Density, density of states near the Fermi level and mean nearest-neighbour distance for a set of crystals of space group P6_3/mmc

For 10 crystals of space group P6_3/mmc I computed the density, density of states near the Fermi level and mean nearest-neighbour distance with rSCAN in GPAW, and the results are collected in the table below. The mean atomic mass in the table is not a calculated result but follows directly from the formula.

| crystal | density (g/cm³) | DOS within 0.2 eV of the Fermi level (states/eV per atom) | mean nearest-neighbour distance (Å) | mean atomic mass (u) |
|---|---|---|---|---|
| TlSe | 7.1 | 0.50 | 2.91 | 141.68 |
| Sn | 5.6 | 0.02 | 2.84 | 118.71 |
| SrIrAs | 8.4 | 0.77 | 2.72 | 118.25 |
| SrPdAs | 6.3 | 0.65 | 2.76 | 89.65 |
| SrRhAs | 6.3 | 0.92 | 2.72 | 88.48 |
| TiGe | 4.7 | 0.28 | 2.51 | 60.25 |
| V2GeC | 6.6 | 0.61 | 2.18 | 46.63 |
| CoSi | 4.9 | 0.83 | 2.23 | 43.51 |
| AlP | 2.5 | 0.10 | 2.34 | 28.98 |
| Al | 2.8 | 0.37 | 2.82 | 26.98 |

As a rough rule in this table, the density is higher for crystals whose mean atomic mass is higher, although not every pair follows it. One pair that goes against the trend is Sn and V2GeC. The mean atomic mass is 118.71 u for Sn and 46.63 u for V2GeC, while the density is 5.6 g/cm³ and 6.6 g/cm³, so the density of Sn is lower despite its higher mean atomic mass.

Compared with V2GeC, the crystal Sn has heavier atoms, yet it is less dense. This comes down to volume: Sn has 35.250 Å³ per atom and V2GeC has 11.736 Å³, and because density is mean atomic mass divided by volume per atom, the larger volume more than makes up for the heavier atoms. Despite a very similar mean atomic mass, 118.71 u and 118.25 u, the density of Sn (5.6 g/cm³) is clearly different from that of SrIrAs (8.4 g/cm³). Averaged over the 3 entries that contain strontium, the density is 7.0 g/cm³, while the remaining crystals average 4.9 g/cm³. The density spans from 2.5 g/cm³ for AlP up to 8.4 g/cm³ for SrIrAs.